## Computed density and mean nearest-neighbour distance for crystals that contain chlorine

For this table we took 10 crystals that contain chlorine and ran MACE-MPA-0 calculations in MACE to get their density and mean nearest-neighbour distance. We did not compute the mean atomic mass. We just read it off the chemical formula.

| crystal | structure | density (g/cm³) | mean nearest-neighbour distance (Å) | mean atomic mass (u) |
|---|---|---|---|---|
| Li4ClF3 | Pm-3m | 2.230 | 2.2365 | 15.03 |
| Li2ClF | P4/mmm | 2.121 | 2.3057 | 17.08 |
| GaCuAsCl | Cc | 4.207 | 2.3150 | 60.91 |
| Sc2MnS4Cl2 | I4/mmm | 2.159 | 2.4189 | 38.22 |
| Na3ScCl6 | P2_1/c | 2.201 | 2.6021 | 32.66 |
| Li4ICl3 | R-3m | 2.744 | 2.6755 | 32.63 |
| Cs3TlCl6 | Fm-3m | 3.363 | 2.9878 | 81.58 |
| Sn6As3I2Cl | C2/m | 5.581 | 3.0156 | 102.19 |
| Rb3BrCl2 | P-6m2 | 2.912 | 3.3685 | 67.87 |
| CsCl | rock salt | 3.198 | 3.5227 | 84.18 |

Of all the crystals, CsCl had the largest mean nearest-neighbour distance, 3.5227 Å, and Li4ClF3 had the smallest mean nearest-neighbour distance, 2.2365 Å. We saw mean atomic mass follow mean nearest-neighbour distance in the main, so that a larger mean nearest-neighbour distance usually went with a higher mean atomic mass.

Li4ICl3 and GaCuAsCl were among the cases that broke the trend. With 2.6755 Å, Li4ICl3 had a mean nearest-neighbour distance that was larger than the 2.3150 Å of GaCuAsCl, and still its mean atomic mass of 32.63 u was lower than the 60.91 u of GaCuAsCl. For Li2ClF and GaCuAsCl the mean nearest-neighbour distance was practically the same (2.3057 Å and 2.3150 Å), while the mean atomic mass was not, with 17.08 u for Li2ClF and 60.91 u for GaCuAsCl.